The following table covers 7 crystals that contain gallium. The isotopically pure lattice thermal conductivities at 300 K given there were calculated in VASP with PBEsol. Unlike the other columns, the mean atomic mass is taken from the formula rather than from the calculations.

| crystal | mean atomic mass (u) | lattice thermal conductivity at 300 K, single isotopes (W/(m K)) |
|---|---|---|
| GaSiP (R3m) | 43 | 55 |
| Ga3P2N (Imm2) | 48 | 45 |
| AlGa2AsP2 (Imm2) | 51 | 37 |
| Al2Ga4As3P3 (P3m1) | 54 | 34 |
| Ga3AlAs4 (P-43m) | 67 | 30 |
| Al2Ga3As5 (Imm2) | 64 | 29 |
| GaInAsP (P3m1) | 73 | 28 |

At 55 W/(m K), the isotopically pure lattice thermal conductivity at 300 K of GaSiP is the highest in the table. That of GaInAsP, at 28 W/(m K), is the lowest. The isotopically pure lattice thermal conductivity at 300 K and the mean atomic mass tend to move in opposite directions: crystals with a higher isotopically pure lattice thermal conductivity at 300 K mostly show a lower mean atomic mass. An exception can be seen in Ga3AlAs4, whose isotopically pure lattice thermal conductivity at 300 K (30 W/(m K)) is higher than that of Al2Ga3As5 (29 W/(m K)), while its mean atomic mass (67 u) is higher than that of Al2Ga3As5 (64 u). Averaged over the 4 crystals that contain aluminium, the isotopically pure lattice thermal conductivity at 300 K is 32 W/(m K). For the remaining crystals it is 43 W/(m K).